### Substitution energy, change in volume per atom, distance to the site's neighbours and gap between filled and empty levels of point defects in crystals that contain potassium

The table below lists the substitution energy, change in volume per atom, distance to the site's neighbours and gap between filled and empty levels of 8 point defects in crystals that contain potassium, which we calculate with PBE in the unnamed code.

| crystal | crystal structure | defect | substitution energy (eV) | change in volume (%) | mean distance to neighbours (Å) | gap between filled and empty levels (eV) |
|---|---|---|---|---|---|---|
| KSbSe2 | P2/c | Te-doped, cell of 32 atoms | 0.5 | 1.324 | 2.8228 | 1.13 |
| KBa2AsBr2 | P-6m2 | Sr-doped, cell of 24 atoms | 0.2 | -1.297 | 3.3796 | 1.06 |
| KBa4Sb3O | Fmmm | Sr-doped, cell of 36 atoms | 0.1 | -0.724 | 2.4008 | 1.03 |
| KCaCO3F | P-6m2 | Ba-doped, cell of 28 atoms | 0.8 | 2.325 | 2.7814 | 0.00 |
| KNbO3 | P4mm | Cl-doped, cell of 40 atoms | 2.4 | 7.873 | 2.6142 | 0.00 |
| KAlF4 | I-4m2 | Pb-doped, cell of 48 atoms | 4.5 | 1.379 | 2.9600 | 0.00 |
| KBiTe2 | R-3m | As-doped, −0.8% biaxial strain in the (0001) plane, cell of 28 atoms | 1.6 | -0.237 | 3.2418 | 0.00 |
| KZnF3 | cubic perovskite | Ag-doped, cell of 40 atoms | 4.0 | 2.930 | 2.2164 | 0.00 |

Most crystals that have a larger gap between filled and empty levels show a lower substitution energy. One departure is seen for Te-doped KSbSe2, whose gap between filled and empty levels of 1.13 eV is larger than the 1.03 eV of Sr-doped KBa4Sb3O, while its substitution energy of 0.5 eV is higher than the 0.1 eV of Sr-doped KBa4Sb3O.

The defect energies assume neutral defects and atoms exchanged with the pure elements.